**Calculated band gaps of crystals that contain gallium**

Here we give the band gaps of 8 crystals that contain gallium. The values come from RS-DDH calculations in VASP. The structures used here come from an earlier relaxation with HSE06. Note one point about the mean atomic mass. It is taken from the formula, not calculated.

<table>
<tr><th>crystal</th><th>structure</th><th>mean atomic mass (u)</th><th>band gap (eV)</th></tr>
<tr><td>Ga2In3P5</td><td>I-4m2</td><td>64</td><td>1.512</td></tr>
<tr><td>AlGa2Cu3S6</td><td>C2/m</td><td>46</td><td>1.903</td></tr>
<tr><td>AgGaS2</td><td>I-42d</td><td>60</td><td>2.177</td></tr>
<tr><td>Al3GaIn6P10</td><td>C2</td><td>57</td><td>1.924</td></tr>
<tr><td>Al2GaCu3S6</td><td>C2/m</td><td>42</td><td>2.285</td></tr>
<tr><td>AlGaIn3P5</td><td>C222_1</td><td>60</td><td>1.833</td></tr>
<tr><td>Al3GaP4</td><td>Amm2</td><td>34</td><td>2.237</td></tr>
<tr><td>AlGa3In6P10</td><td>C2</td><td>62</td><td>1.663</td></tr>
</table>

Al2GaCu3S6 has the largest band gap in the table, 2.285 eV. Ga2In3P5 has the smallest, 1.512 eV. Crystals with a higher mean atomic mass mostly have a smaller band gap. There are exceptions.

AlGa2Cu3S6 and AgGaS2 are a counterexample. With 60 u against 46 u, AgGaS2 has the higher mean atomic mass. But its band gap is larger: 2.177 eV, against 1.903 eV for AlGa2Cu3S6. Split the table in two. The 4 crystals that contain indium have a mean band gap of 1.733 eV. The remaining ones average 2.151 eV.